A table of crystals of space group P4/mmm with their mean nearest-neighbour distance, Fermi velocity and density of states near the Fermi level

Here are 12 crystals of space group P4/mmm together with their mean nearest-neighbour distance, Fermi velocity and density of states near the Fermi level. These values are calculated, not measured: the method is LAK, and the program is VASP.

| crystal | mean nearest-neighbour distance (Å) | mean Fermi velocity (×10⁵ m/s) | DOS within 0.2 eV of the Fermi level (states/eV per atom) |
|---|---|---|---|
| FeSi2 | 2.3419 | 2.7 | 0.312 |
| NbPtRh2 | 2.7856 | 3.6 | 0.687 |
| TiNiSi2 | 2.6037 | 4.5 | 0.462 |
| NbPtMo2 | 2.7702 | 5.0 | 0.952 |
| TiAl2Ag | 2.8309 | 5.0 | 0.451 |
| Al2NiRu | 2.5605 | 5.6 | 0.327 |
| CaCuO2 | 2.0872 | 6.6 | 0.181 |
| LiMgH2 | 2.0371 | 6.7 | 0.197 |
| InBiN2 | 2.4826 | 6.9 | 0.157 |
| HfGeN2 | 2.2844 | 7.4 | 0.313 |
| Nb2CN | 2.2400 | 7.8 | 0.443 |
| MgIn | 3.1911 | 13.4 | 0.370 |

The mean nearest-neighbour distance ranges from 2.0371 Å for LiMgH2 up to 3.1911 Å for MgIn. In most rows, the mean nearest-neighbour distance is larger when the density of states near the Fermi level is higher. This is a tendency rather than a strict rule. A departure from this is found for TiNiSi2 and MgIn. Although the density of states near the Fermi level of TiNiSi2 is higher (0.462 states/eV per atom versus 0.370 states/eV per atom), its mean nearest-neighbour distance is smaller (2.6037 Å versus 3.1911 Å). TiAl2Ag and Nb2CN have almost equal density of states near the Fermi level, 0.451 states/eV per atom and 0.443 states/eV per atom. Their mean nearest-neighbour distance, however, is quite different, 2.8309 Å for TiAl2Ag and 2.2400 Å for Nb2CN.